The table lists the calculated substitution energy and change in volume per atom of 11 silicon-doped crystals that contain tin. All values were obtained with PET-OMat-S in UPET.

\begin{tabular}{lrrrr}
\hline
crystal & crystal structure & defect & substitution energy (eV) & change in volume (\%) \\
\hline
NaSnSb & P6\_3mc & Si-doped, cell of 24 atoms & 0.96 & -2.3 \\
Ag4SnBi & F-43m & Si-doped, cell of 24 atoms & 0.93 & -2.2 \\
SrAlSnH & P3m1 & Si-doped, cell of 36 atoms & 0.19 & -1.7 \\
Nb3Sn & Pm-3n & Si-doped, cell of 32 atoms & -0.67 & -1.4 \\
SnSb & rock salt & Si-doped, cell of 32 atoms & 1.02 & -1.3 \\
Ge9Sn & R3m & Si-doped, cell of 30 atoms & 0.12 & -0.7 \\
Ge2Sn & P3m1 & Si-doped, cell of 24 atoms & 0.21 & -0.6 \\
Ge3Sn & R3m & Si-doped, +0.5\% biaxial strain in the (0001) plane, cell of 28 atoms & 0.14 & -0.3 \\
Ca2SnPCl3 & P4/mmm & Si-doped, cell of 28 atoms & 1.63 & 1.0 \\
K2SnAs2S6 & P-3 & Si-doped, cell of 33 atoms & -0.14 & 3.0 \\
Cu2ZnSnSe4 & I-4 & Si-doped, cell of 32 atoms & 1.78 & 3.1 \\
\hline
\end{tabular}

The change in volume per atom does not follow the substitution energy in any clear way for these crystals. The change in volume per atom is largest for Si-doped Cu2ZnSnSe4 (3.1 %) and smallest for Si-doped NaSnSb (-2.3 %).